**Minimum direct gap, mean nearest-neighbour distance and density for a set of crystals that contain boron**

This table summarises the minimum direct gap, mean nearest-neighbour distance and density of 16 crystals that contain boron. The values are not measured but were calculated with PBEsol in VASP. The column of mean atomic mass is obtained from the formula of each crystal rather than from the calculations.

| crystal | structure | minimum direct gap (eV) | mean atomic mass (u) | mean nearest-neighbour distance (Å) | density (g/cm³) |
|---|---|---|---|---|---|
| ScBN2 | P-4m2 | 0.51 | 20.9 | 1.77 | 3.6 |
| B4Sb3P | P-43m | 0.83 | 54.9 | 2.11 | 5.7 |
| InB2PN2 | Cm | 0.85 | 32.6 | 1.57 | 3.6 |
| Sc2InB2N5 | R-3m | 1.12 | 29.6 | 2.06 | 5.4 |
| InCu2BS4 | I-4 | 1.22 | 47.6 | 2.09 | 4.6 |
| ScB2N3 | P3m1 | 1.28 | 18.1 | 1.64 | 3.6 |
| B4C | R-3m | 1.48 | 11.1 | 1.61 | 2.5 |
| AuBS2 | I-42d | 1.66 | 68.0 | 2.07 | 7.2 |
| YScB4N6 | Cm | 2.09 | 21.8 | 1.67 | 4.5 |
| GeB12C2 | Cm | 2.24 | 15.1 | 1.65 | 3.1 |
| Al2GaBN4 | I-42m | 2.98 | 23.8 | 1.72 | 4.2 |
| InB3N4 | P-43m | 3.36 | 25.4 | 1.70 | 5.3 |
| Al4GaBN6 | Cm | 3.84 | 22.7 | 1.79 | 3.8 |
| Al2BN3 | P-3m1 | 3.99 | 17.8 | 1.92 | 4.1 |
| KBe2BCl2O3 | R32 | 5.70 | 20.8 | 1.78 | 2.1 |
| B2O3 | P3_121 | 6.59 | 13.9 | 1.37 | 2.5 |

As a rule, though with some exceptions, the crystals with a higher mean atomic mass are also those with a higher density. InB2PN2 departs from this trend. Its mean atomic mass is higher than that of YScB4N6 (32.6 u against 21.8 u), yet its density is lower (3.6 g/cm³ against 4.5 g/cm³).

The atoms of InB2PN2 take up more room than those of YScB4N6, at 14.99 Å³ per atom compared with 8.11 Å³. Because density equals the mean atomic mass divided by the volume per atom, this is sufficient to make InB2PN2 the less dense of the two, even though its atoms are heavier. The density ranges from 2.1 g/cm³ for KBe2BCl2O3 to 7.2 g/cm³ for AuBS2.